## Crystals of space group P4/mmm compared by mean nearest-neighbour distance, density, minimum optical phonon frequency and maximum zone-centre phonon frequency without LO shift

Values: mean nearest-neighbour distance, density, minimum optical phonon frequency and maximum zone-centre phonon frequency without LO shift of 7 crystals of space group P4/mmm, obtained from optPBE-vdW calculations run in VASP 6.6.1.

| crystal | mean nearest-neighbour distance (Å) | density (g/cm³) | min. optical phonon at Γ (cm⁻¹) | max. phonon at Γ, no LO shift (cm⁻¹) |
|---|---|---|---|---|
| SrAgO2 | 2.2747 | 6.15 | 88 | 529 |
| MnIn2 | 2.7793 | 7.23 | 73 | 226 |
| FeNi | 2.5201 | 8.35 | 195 | 281 |
| InCu2Au | 2.7912 | 11.26 | 42 | 171 |
| InAg2Au | 2.9599 | 11.36 | 61 | 135 |
| InNi2Au | 2.7308 | 11.82 | 89 | 205 |
| InAuPd2 | 2.8767 | 12.56 | 89 | 168 |

Of all entries, InAg2Au has the largest mean nearest-neighbour distance, at 2.9599 Å, while SrAgO2 has the smallest, at 2.2747 Å. Broadly, maximum zone-centre phonon frequency without LO shift and mean nearest-neighbour distance run opposite, so a higher maximum zone-centre phonon frequency without LO shift usually means a smaller mean nearest-neighbour distance. The trend fails for MnIn2 against InNi2Au. With the higher maximum zone-centre phonon frequency without LO shift (226 cm⁻¹ against 205 cm⁻¹), MnIn2 has the larger mean nearest-neighbour distance (2.7793 Å against 2.7308 Å).